The table lists maximum atomic spin moment, change in volume per atom and distance to the site's neighbours for 11 point defects in crystals that contain zirconium, calculated at the PBEsol level with VASP.

| crystal | crystal structure | defect | max. spin moment of an atom (μB) | change in volume (%) | mean distance to neighbours (Å) |
|---|---|---|---|---|---|
| ZrFe2 | cubic Laves | 12.5% Ta | 1.71 | -1.1 | 2.87 |
| ScZrNi3Ru3 | P-4m2 | 8.33% Fe | 1.95 | -0.5 | 2.68 |
| ZrMn2SnO6 | R3 | Sb-doped, cell of 40 atoms | 4.33 | 0.5 | 2.17 |
| Zr2TiGeO8 | Cm | 6.25% N | 0.48 | 1.7 | 2.11 |
| Ba2ZrSnO6 | P4/mmm | 16.7% N | 0.55 | 1.8 | 2.10 |
| Sr2ZrSnO6 | I4/m | 8.33% N | 0.48 | 1.0 | 2.10 |
| Li4ZrO4 | Cmcm | 12.5% N | 0.53 | 2.0 | 2.10 |
| Sr2ZrTiO6 | I4/m | 8.33% N | 0.46 | 1.1 | 2.06 |
| Ba3ZrTi2O9 | Cmm2 | N-doped, cell of 30 atoms | 0.48 | 0.8 | 2.03 |
| Li2ZrWO6 | R3 | Nb-doped, cell of 40 atoms | 0.15 | 0.6 | 1.98 |
| ZrTiSi2O8 | Pm | 12.5% N | 0.53 | 5.3 | 1.71 |

Crystals with a larger maximum atomic spin moment mostly have a larger distance to the site's neighbours as well. Counter to this, the distance to the site's neighbours of ZrTiSi2O8 with 12.5% N (1.71 Å) is smaller than that of Sr2ZrTiO6 with 8.33% N (2.06 Å), although ZrTiSi2O8 with 12.5% N has the larger maximum atomic spin moment (0.53 μB against 0.46 μB). Extremes of maximum atomic spin moment: Sb-doped ZrMn2SnO6 at 4.33 μB and Nb-doped Li2ZrWO6 at 0.15 μB.